Minimum direct gaps of crystals that contain carbon

This table reports the minimum direct gaps of 8 crystals that contain carbon, calculated with PBEsol+D3 using SIESTA. Structural relaxation had been carried out separately with PBEsol, prior to the calculations reported here. No calculation is involved in the mean atomic mass, which follows from the composition given by the formula.

```
crystal            minimum direct gap (eV)  mean atomic mass (u)
Sn5PbC6 (P3m1)                       0.579                    73
Ge5PbC6 (P3m1)                       1.297                    54
Sn2CO6 (C222)                        1.626                    38
Si6SnC7 (R3m)                        2.104                    27
Ge2CO6 (C222)                        3.325                    28
LiC (Immm)                           3.499                     9
SiC (zinc blende)                    4.465                    20
Si2CO6 (C222)                        6.085                    18
```

With 6.085 eV, Si2CO6 shows the largest minimum direct gap in the table, while the smallest minimum direct gap, 0.579 eV, belongs to Sn5PbC6. Crystals with a larger minimum direct gap tend to have a lower mean atomic mass. One deviation concerns Ge2CO6 and Si6SnC7, where the minimum direct gap is larger for Ge2CO6 (3.325 eV, compared with 2.104 eV for Si6SnC7) but the mean atomic mass of Ge2CO6 (28 u) is higher than that of Si6SnC7 (27 u). Each step down the group in Si2CO6 6.085 eV, Ge2CO6 3.325 eV, Sn2CO6 1.626 eV is accompanied by a decrease in the minimum direct gap. Splitting the table into the 3 crystals that contain tin and the rest gives mean values of minimum direct gap of 1.436 eV and 3.734 eV, respectively.